**Crystals of three elements: minimum direct gap and effective electron mass**

Using FLEUR MaX-R8.1 with LDA, the minimum direct gap and effective electron mass were calculated for 12 crystals of three elements, and the results are collected in the table below. Before these calculations, the crystal structures were relaxed with r2SCAN+D3(BJ), which is another method. The column with the mean atomic mass follows from the formula alone and is not a calculated result.

| crystal | minimum direct gap (eV) | electron mass (mₑ) | mean atomic mass (u) |
|---|---|---|---|
| ZrNCl (R-3m) | 2.065 | 0.86 | 46.9 |
| Mo2Se3S (P-3m1) | 1.369 | 0.63 | 76.8 |
| HfSeS (P3m1) | 1.459 | 0.51 | 96.5 |
| MgZnCl4 (P-4m2) | 3.858 | 0.41 | 38.6 |
| MgSnO2 (P4/nmm) | 1.739 | 0.39 | 43.8 |
| BiBrO (P4/nmm) | 2.215 | 0.38 | 101.6 |
| ZnSnO2 (P4/nmm) | 1.456 | 0.38 | 54.0 |
| SnSeS (P3m1) | 1.210 | 0.34 | 76.6 |
| BiTeI (P3m1) | 1.171 | 0.27 | 154.5 |
| BiTeF (P6_3mc) | 1.322 | 0.26 | 118.5 |
| InSbS (C2/m) | 1.091 | 0.16 | 89.5 |
| GaInS2 (P-3m1) | 0.852 | 0.15 | 62.2 |

ZrNCl has the largest effective electron mass in the table (0.86 mₑ), while the smallest effective electron mass belongs to GaInS2 (0.15 mₑ). There is a general tendency for the minimum direct gap and the effective electron mass to rise together, so a larger minimum direct gap usually comes with a larger effective electron mass. BiBrO departs from this tendency: its minimum direct gap is larger than that of Mo2Se3S (2.215 eV against 1.369 eV), yet its effective electron mass is smaller (0.38 mₑ against 0.63 mₑ).